Band gap, density, effective electron mass and mean nearest-neighbour distance were calculated for 15 crystals of space group C2 with PBEsol in Quantum ESPRESSO and are collected below.

| crystal | band gap (eV) | density (g/cm³) | electron mass (mₑ) | mean nearest-neighbour distance (Å) |
|---|---|---|---|---|
| Si2CO6 | 6.167 | 2.9 | 0.536 | 1.4840 |
| ZrSi3O8 | 5.263 | 2.4 | 0.684 | 1.6486 |
| ScGaSi2O7 | 4.165 | 3.9 | 0.634 | 1.7041 |
| AlB2BiO6 | 4.078 | 4.2 | 0.881 | 1.4797 |
| ScInSi2O7 | 3.648 | 4.2 | 0.525 | 1.7177 |
| Li4ZrTiO6 | 2.983 | 3.9 | 0.997 | 2.0054 |
| Al4N3F3 | 2.947 | 3.5 | 0.354 | 1.8750 |
| SiGe2SnO8 | 2.932 | 3.8 | 0.528 | 1.7192 |
| Si3Ge2SnN8 | 2.302 | 5.0 | 0.309 | 1.7721 |
| Cs3RbO4 | 1.728 | 4.7 | 0.579 | 2.1737 |
| ZrSi2Ge3N8 | 1.724 | 5.0 | 0.346 | 1.7821 |
| MgHgSnSe2S2 | 1.202 | 5.0 | 0.176 | 2.4791 |
| Cd4P6ICl | 1.074 | 4.9 | 0.316 | 2.4155 |
| Mg3Zn2HgO6 | 0.929 | 5.5 | 0.208 | 1.9935 |
| ZnAlInTe2S2 | 0.894 | 4.7 | 0.228 | 2.4151 |

The largest effective electron mass belongs to Li4ZrTiO6 (0.997 mₑ) and the smallest to MgHgSnSe2S2 (0.176 mₑ). Crystals with a larger band gap mostly have a larger effective electron mass as well. Exception: Si2CO6 has the larger band gap (6.167 eV vs 2.983 eV for Li4ZrTiO6), but its effective electron mass is smaller (0.536 mₑ vs 0.997 mₑ). Li4ZrTiO6 and Al4N3F3 match closely in band gap (2.983 eV vs 2.947 eV) while differing in effective electron mass (0.997 mₑ vs 0.354 mₑ).